Net spin moments per atom in crystals of three elements

Using VASP and N12, I worked out the net spin moments per atom of 9 crystals of three elements. The results are gathered in the table. I used crystal structures that had already been relaxed with PBEsol. The mean atomic mass is not a result of the calculations. I read it off the formula.

\begin{tabular}{lrr}
\hline
crystal & net moment per atom (μB) & mean atomic mass (u) \\
\hline
MnGaNi2 (I4/mmm) & 0.980 & 61 \\
MoSnO4 (I4\_1md) & 0.307 & 46 \\
Mn3FeIr12 (Im-3m) & 0.487 & 158 \\
Mn3FeRu12 (Im-3m) & 0.293 & 90 \\
Ni3Ag4Rh (R3m) & 0.073 & 89 \\
Ni3Ag4Mo (R3m) & 0.084 & 88 \\
Co2PdPt (Pmmm) & 1.055 & 105 \\
GdNbO4 (I4\_1/a) & 1.167 & 52 \\
Mn3Zn12Fe (Im-3m) & 0.454 & 63 \\
\hline
\end{tabular}

I looked for a link between the net spin moment per atom and the mean atomic mass in these crystals and did not find a clear one. GdNbO4 has the largest net spin moment per atom here (1.167 μB), while Ni3Ag4Rh sits at the other end with 0.073 μB.